### Films that contain platinum: calculated mean nearest-neighbour distance and work function

The following table summarizes the mean nearest-neighbour distance and work function of 9 films that contain platinum, as calculated with GPAW 26.7.0 at the PBEsol level.

\begin{tabular}{lrrrr}
\hline
crystal & crystal structure & film & mean nearest-neighbour distance (Å) & work function (eV) \\
\hline
PtPb(10-10) & NiAs type & 14.9 Å & 2.7594 & 4.139 \\
PtBi2(001) & Pa-3 & 6.7 Å & 2.6835 & 4.245 \\
Ti2Al3Pt3(111) & – & 9 Å, Pt at the surface & 2.6295 & 4.457 \\
Al3Ni2Pt(010) & Cmmm & 12.3 Å & 2.4930 & 4.817 \\
AlPt(110) & – & 13 Å, Al at the surface & 2.6043 & 4.839 \\
Al2CoPt(010) & Pmc2\_1 & 15.5 Å & 2.4248 & 4.876 \\
PdPtSe2S2(001) & P2\_1/c & 8.4 Å & 2.2776 & 5.107 \\
Pt3Se4S2(010) & C2/m & 5.6 Å & 2.4061 & 5.487 \\
Al3Pt2Ir5(110) & – & 11 Å, Pt at the surface & 2.5455 & 5.708 \\
\hline
\end{tabular}

In most cases, the work function is smaller where the mean nearest-neighbour distance is larger. This tendency does not hold for Al3Pt2Ir5(110) and Al2CoPt(010). Although Al3Pt2Ir5(110) has the larger mean nearest-neighbour distance of the two (2.5455 Å against 2.4248 Å), its work function, 5.708 eV, is larger than that of Al2CoPt(010), 4.876 eV.